This table holds 12 films that contain iron. Its columns give the mean nearest-neighbour distance, maximum atomic spin moment and density of states near the Fermi level. All values came from PBE calculations in the unnamed code.

```
crystal	crystal structure	film	mean nearest-neighbour distance (Å)	max. spin moment of an atom (μB)	DOS within 0.2 eV of the Fermi level (states/eV per atom)
FeNiB2(100)	I-4m2	5.9 Å	1.9185	1.703	0.6
VFeB2(010)	Amm2	4.5 Å	1.9360	1.891	1.0
FeSb2(001)	Pnnm	5.0 Å	2.4470	1.942	0.7
FeGe(001)	P2_13	7.0 Å	2.3884	2.002	0.8
FeMoAs2(100)	Pmn2_1	6.7 Å	2.3985	2.316	0.8
Fe3C(100)	Pnma	5.0 Å	1.9488	2.500	0.9
FeCu4(10-11)	R-3m	8.8 Å	2.4911	2.718	0.5
Fe5Ni7Ru2(001)	–	9 Å, Ru at the surface	2.4592	2.748	1.3
Hf2Fe3Co5(110)	–	10 Å, Hf at the surface	2.4347	2.827	0.6
FeCo(100)	Cmmm	7.1 Å	2.3991	2.939	1.0
Fe2NiPt(010)	C2/m	5.4 Å	2.4572	3.005	1.0
FeCo2Pt3(11-20)	–	8 Å, Fe at the surface	2.5726	3.148	1.1
```

- Maximum atomic spin moment and mean nearest-neighbour distance tended to rise together. A larger maximum atomic spin moment usually came with a larger mean nearest-neighbour distance.
- An exception appeared with Fe3C(100). Its maximum atomic spin moment of 2.500 μB exceeded the 1.942 μB of FeSb2(001). Its mean nearest-neighbour distance of 1.9488 Å was nonetheless smaller than that of FeSb2(001), which was 2.4470 Å.
- Likewise, FeCo(100) did not follow the pattern when set against FeCu4(10-11). Its maximum atomic spin moment was larger: 2.939 μB compared with 2.718 μB. Its mean nearest-neighbour distance was nevertheless smaller: 2.3991 Å compared with 2.4911 Å.